## Computed values for point defects in crystals that contain nitrogen: density of states near the Fermi level and change in volume per atom

With PBEsol in VASP, the density of states near the Fermi level and change in volume per atom were calculated for 14 point defects in crystals that contain nitrogen. The results are listed in the table.

| crystal | crystal structure | defect | DOS within 0.4 eV of the Fermi level (states/eV per atom) | change in volume (%) |
|---|---|---|---|---|
| Nb2MoN3 | P-6m2 | V-doped, cell of 24 atoms | 0.31 | -1.685 |
| Hf3CN2 | P-3m1 | 5.56% Pb | 0.25 | 2.324 |
| ZrHf2TiN4 | I4/mmm | Se-doped, cell of 32 atoms | 0.37 | 4.391 |
| ZrHfTi2N4 | I4/mmm | Ta-doped, cell of 32 atoms | 0.42 | -0.643 |
| Ti2Nb2CN3 | I4/mmm | W-doped, cell of 32 atoms | 0.44 | -0.497 |
| Ta2NbCN2 | Amm2 | 25% Zr | 0.33 | 2.593 |
| Zr2N | P4_2/mnm | P-doped, cell of 24 atoms | 0.50 | 4.172 |
| B7P2N5 | R3m | 14.3% Si | 0.11 | 6.665 |
| ZrHfN2 | P4/nmm | 12.5% Sn | 0.30 | 1.360 |
| ZrWN2 | P-6m2 | 12.5% Sn | 0.39 | 0.737 |
| Hf4CN3 | Pm-3m | Ge-doped, cell of 32 atoms | 0.29 | 3.680 |
| NbN | NiAs type | 25% Ta | 0.20 | 0.106 |
| TiMoN2 | P-3m1 | Nb-doped, cell of 36 atoms | 0.31 | 0.710 |
| Ti5C2N3 | R-3m | 25% B | 0.35 | 1.166 |

The change in volume per atom ranges from -1.685 % for V-doped Nb2MoN3 to 6.665 % for B7P2N5 with 14.3% Si. No clear tendency links the change in volume per atom to the density of states near the Fermi level in these data.